Below are the mean nearest-neighbour distance, density and band gap of 6 crystals that contain sodium. The values are results of revPBE+D3 calculations carried out with SIESTA 5.4.2. The mean atomic mass depends only on the formula and is therefore not a calculated result.

```
crystal     structure  mean nearest-neighbour distance (Å)  density (g/cm³)  band gap (eV)  mean atomic mass (u)
Na2CO3           C2/m                                1.697            2.425            4.2                  17.7
Na2O             Pnma                                2.354            2.603            2.1                  20.7
Na2O     antifluorite                                2.435            2.315            1.9                  20.7
Na3P           I4/mmm                                3.005            1.985            0.8                  25.0
Na9SbP2          Immm                                3.021            2.364            0.6                  32.6
NaInO2           R-3m                                2.303            5.394            2.0                  42.5
```

A larger band gap usually goes together with a smaller mean nearest-neighbour distance in this table. This does not hold for Na2O (Pnma) and NaInO2: Na2O (Pnma) has the larger band gap of the two, 2.1 eV compared with 2.0 eV, while its mean nearest-neighbour distance of 2.354 Å is larger than the 2.303 Å of NaInO2. The mean nearest-neighbour distance ranges from 1.697 Å for Na2CO3 to 3.021 Å for Na9SbP2.